Calculated values of formation energy and density for crystals of space group Fm-3m

The table lists the formation energy and density of 16 crystals of space group Fm-3m, calculated with PBEsol in VASP 6.6.1. Unlike the other columns, the mean atomic mass was derived from the chemical formula rather than from the calculations.

```
crystal    formation energy (eV/atom)  density (g/cm³)  mean atomic mass (u)
RbW3                           2.0032           14.774                   159
Fe3W                           0.0338           12.198                    88
Ag3Pb                          0.0815           11.428                   133
Cr3W                           0.0657           11.415                    85
ZrTaPb2O6                     -2.3416            9.459                    78
Mn6ZnGaN2                     -0.3660            7.851                    49
Pr2TiZnO6                     -2.8436            6.980                    49
Ba2TiMnO6                     -2.8007            6.537                    47
Ca2HfSnO6                     -2.7942            5.957                    47
Cs2AlInH6                     -0.1353            4.253                    41
K2InBiI6                      -0.9728            4.118                   116
K2AuPCl6                      -1.0288            3.469                    52
K2PbClF6                      -1.9083            3.456                    43
ZrNbCl6                       -1.3933            2.831                    50
CaSiF6                        -3.5345            2.477                    23
KNa2ScF6                      -3.0892            2.324                    24
```

A tendency was seen for the density to be higher in crystals with a higher mean atomic mass. For K2InBiI6 and Mn6ZnGaN2, the relation was reversed: K2InBiI6 had the higher mean atomic mass (116 u, compared with 49 u), yet its density (4.118 g/cm³) was lower than that of Mn6ZnGaN2 (7.851 g/cm³). K2InBiI6 has heavier atoms than Mn6ZnGaN2 but is still less dense. The reason is that its atoms take up more room, at 46.911 Å³ per atom compared with 10.422 Å³. K2AuPCl6 and Ba2TiMnO6 were also an exception: K2AuPCl6 had the higher mean atomic mass (52 u against 47 u), yet its density was lower than that of Ba2TiMnO6 (3.469 g/cm³ against 6.537 g/cm³). The volume per atom of K2AuPCl6 is 24.837 Å³, against 12.027 Å³ for Ba2TiMnO6. This larger volume makes K2AuPCl6 the less dense crystal even though its atoms are heavier.